We calculated the mean nearest-neighbour distance, density and minimum direct gap of 13 crystals of space group R-3m with AM05, using SIESTA. The results are collected in the table.

\begin{tabular}{lrrr}
\hline
crystal & mean nearest-neighbour distance (Å) & density (g/cm³) & minimum direct gap (eV) \\
\hline
CdCN2 & 1.532 & 4.8 & 2.6 \\
ScInN2 & 2.268 & 6.5 & 2.4 \\
YTlSe2 & 2.970 & 6.6 & 2.0 \\
InCuO2 & 1.926 & 6.3 & 0.6 \\
RbLaO2 & 2.591 & 5.4 & 3.5 \\
ScGaN2 & 2.171 & 5.7 & 2.8 \\
Na3AgO2 & 2.099 & 2.9 & 1.6 \\
InAgO2 & 2.109 & 7.0 & 0.9 \\
K4HgP2 & 2.904 & 2.8 & 1.2 \\
GaP & 2.304 & 4.0 & 1.2 \\
MgSiN2 & 1.994 & 3.9 & 5.0 \\
ScAlN2 & 2.115 & 4.2 & 2.5 \\
ScTlSe2 & 2.854 & 6.6 & 1.1 \\
\hline
\end{tabular}

The largest mean nearest-neighbour distance in the table was found for YTlSe2, at 2.970 Å. The smallest mean nearest-neighbour distance was that of CdCN2, at 1.532 Å. Sorting the crystals by density did not bring the mean nearest-neighbour distance into any clear order.